Listed below are 14 crystals of four elements with their volume per atom, net spin moment per atom and formation energy, calculated in VASP at the PBE level. The column of mean atomic mass is derived from the formula alone. Measured volumes are usually slightly smaller than those from PBE, so the calculated densities are slightly low.

```
crystal	structure	volume per atom (Å³)	mean atomic mass (u)	net moment per atom (μB)	formation energy (eV/atom)
Lu2Fe4Si3Sn	Pma2	14.9	77.63	0.0	-0.485
Sc2Co2Os3C4	Pbam	12.1	75.14	0.0	0.207
ZrHf2Cr2Si3	Cmcm	16.0	79.56	0.0	-0.607
LaRu2BiO6	R3	12.6	64.60	0.2	-1.535
Cr4CoRu3Pb4	Imm2	18.9	116.58	0.2	0.499
BaRu2PbO6	P4/mmm	13.0	64.27	0.3	-1.339
CoIrBi2O6	P4mm	13.3	76.51	0.3	-0.801
Ti4Al4NiCu3	Pm	14.6	45.73	0.3	-0.337
TiNbAl2Co4	P4/mmm	12.8	53.81	0.4	-0.532
Na2V3MnO8	R3	11.5	27.27	0.6	-2.090
Y2Fe3Co4B3	P6/mmm	11.8	51.13	0.6	-0.334
HfFeCo3Ni3	P4mm	12.1	73.40	1.0	-0.186
Mn2ZnCdTe4	Pm	32.4	99.76	1.2	-0.268
InFe2Co4Ge	R-3m	12.6	66.86	1.4	-0.061
```

As a tendency, the crystals with the higher mean atomic masses also have the larger volumes per atom. Sc2Co2Os3C4 and Ti4Al4NiCu3 depart from this tendency. The mean atomic mass of Sc2Co2Os3C4 is higher (75.14 u against 45.73 u), but its volume per atom is smaller (12.1 Å³ against 14.6 Å³). Mn2ZnCdTe4 shows the largest volume per atom in the table, 32.4 Å³. The smallest volume per atom, 11.5 Å³, belongs to Na2V3MnO8.